### Maximum atomic spin moments of crystals of space group C2/c

For 12 crystals of space group C2/c the table gives maximum atomic spin moments. The numbers were calculated with r2SCAN, run in VASP 6.6.1. The atoms sit where a prior PBE+U relaxation put them. The mean atomic mass column comes from the formula alone, not from the calculations.

| crystal | mean atomic mass (u) | max. spin moment of an atom (μB) |
|---|---|---|
| VAgGeO5 | 39 | 0.0 |
| Ba3CrHgO6 | 69 | 2.1 |
| FeGeO3 | 35 | 3.7 |
| Sr3MnGe2O9 | 40 | 2.8 |
| Na2CoSe2O8 | 30 | 2.7 |
| V2AgF7 | 34 | 1.9 |
| NiCuSi2O6 | 27 | 1.7 |
| Mg2Ta2Cr2O9 | 44 | 3.7 |
| VCoBi2O6 | 62 | 2.7 |
| SrAl2Fe2O7 | 30 | 4.0 |
| CaTaCrO5 | 44 | 2.8 |
| Na4Li2Co3O6 | 25 | 2.5 |

Looking at maximum atomic spin moment, the range runs from 0.0 μB for VAgGeO5 up to 4.0 μB for SrAl2Fe2O7. Plot maximum atomic spin moment against mean atomic mass for this set and you get a scatter without an obvious trend. Averaged over the 3 crystals that contain vanadium, the maximum atomic spin moment is 1.5 μB, against 2.9 μB for the rest.